Using SevenNet, the mean nearest-neighbour distance and density of 10 crystals of space group C2 were calculated with SevenNet-0. The results are tabulated below.

```
crystal,mean nearest-neighbour distance (Å),density (g/cm³)
Al3GaCd2S8,2.318,3.20
Hg5Te3Se2,2.770,7.42
Si2GeO6,1.644,3.03
Ni2Pt2RhRu,2.615,14.51
ZrTiSi3Ge,2.599,5.16
ZrTi2O6,1.840,2.51
SiGe2SnO8,1.725,3.54
Hf3Si3N8,1.807,7.36
CuAuSn4Bi4,2.865,9.33
V2ZnCdO7,1.815,4.32
```

At the top of the range in mean nearest-neighbour distance stands CuAuSn4Bi4 with 2.865 Å. At the bottom stands Si2GeO6 with 1.644 Å. In general, the mean nearest-neighbour distance is larger where the density is higher. Not all crystals follow this pattern. For SiGe2SnO8, the density is 3.54 g/cm³ and thus higher than the 2.51 g/cm³ of ZrTi2O6, while the mean nearest-neighbour distance of SiGe2SnO8 (1.725 Å) is smaller than that of ZrTi2O6 (1.840 Å). A second departure is seen between Hf3Si3N8 and Al3GaCd2S8. The density is higher for Hf3Si3N8 (7.36 g/cm³) than for Al3GaCd2S8 (3.20 g/cm³), whereas the mean nearest-neighbour distance is smaller for Hf3Si3N8 (1.807 Å) than for Al3GaCd2S8 (2.318 Å). For Hg5Te3Se2 and Hf3Si3N8, the values of density lie close together (7.42 g/cm³, 7.36 g/cm³), whereas those of mean nearest-neighbour distance do not (2.770 Å, 1.807 Å).